**Crystals that contain yttrium: calculated band gaps**

For 8 crystals that contain yttrium I calculated the band gaps with LDA in GPAW 26.7.0. The results are in the table that follows. The geometries come from an earlier relaxation with PBE. Mean atomic mass is fixed by the formula, so it is not a result of these calculations.

```
crystal       structure  mean atomic mass (u)  band gap (eV)
YAgPb             P-62m                134.66          0.000
Y2Ga8Co          P4/mmm                 72.23          0.000
La2LuYO6           P3m1                 63.77          3.280
Y4NbBi2SbO14       C2/m                 55.10          2.033
Y2TaNbO8             P2                 48.30          3.493
YTaGe2O8          I-4m2                 45.26          3.421
YSc2N3            P-3m1                 36.81          0.000
YScAlN3            P3m1                 33.81          0.290
```

I split the table into the 4 crystals that contain oxygen and the remainder. The mean band gap is 3.057 eV in the first group and 0.072 eV in the second. Mean atomic mass and band gap do not appear to be related in any obvious way here. Band gaps calculated with LDA are usually smaller than measured ones.